For 7 point defects in crystals that contain molybdenum, substitution energy and density of states near the Fermi level were calculated with PBEsol in GPAW and are given in the table.

| crystal | crystal structure | defect | substitution energy (eV) | DOS within 0.4 eV of the Fermi level (states/eV per atom) |
|---|---|---|---|---|
| Pt2MoSi3 | Pmc2_1 | Al-doped, cell of 24 atoms | 0.0 | 0.2 |
| Al5Mo | R-3c | Hg-doped, cell of 48 atoms | 0.9 | 0.2 |
| HfMoN2 | P-6m2 | B-doped, cell of 36 atoms | 1.4 | 0.3 |
| Hf2MoSiC4 | P3m1 | N-doped, cell of 32 atoms | -1.8 | 0.3 |
| NbMoB4 | P6/mmm | Ta-doped, cell of 24 atoms | 0.2 | 0.4 |
| HfMo2 | cubic Laves | Zn-doped, cell of 24 atoms | 0.6 | 0.7 |
| TiMo | CsCl type | V-doped, cell of 32 atoms | 0.2 | 1.5 |

In substitution energy, the table spanned -1.8 eV (N-doped Hf2MoSiC4) to 1.4 eV (B-doped HfMoN2). In this set, density of states near the Fermi level and substitution energy appeared unrelated.

All defects were treated as neutral, with energies referred to atoms exchanged with the pure elements.